For this table we calculated the lattice parameter a and density of states near the Fermi level of 10 crystals of space group Pmmm that contain silicon, using PBE as implemented in SIESTA.

```
crystal	a (Å)	DOS within 0.2 eV of the Fermi level (states/eV per atom)
Hf2RuSiN4	3.021	0.38
HfNb3Si4	3.638	0.47
Ti2TaNbSi4	3.581	0.53
Hf2TaVSi4	3.688	0.53
Hf2TiTaSi4	3.757	0.55
Hf2TiVSi4	3.714	0.59
Ti3WSi4	3.524	0.60
Ti2SiGe	3.681	0.62
TiVSi2	3.447	0.70
Ti2TaCoSi4	3.618	0.85
```

If you sort by lattice parameter a, Hf2TiTaSi4 comes out on top with 3.757 Å, while Hf2RuSiN4 sits at the bottom with 3.021 Å. For these crystals, lattice parameter a and density of states near the Fermi level vary largely independently of each other. Although HfNb3Si4 and Ti2TaCoSi4 match closely in lattice parameter a, at 3.638 Å and 3.618 Å, they differ clearly in density of states near the Fermi level, at 0.47 states/eV per atom and 0.85 states/eV per atom.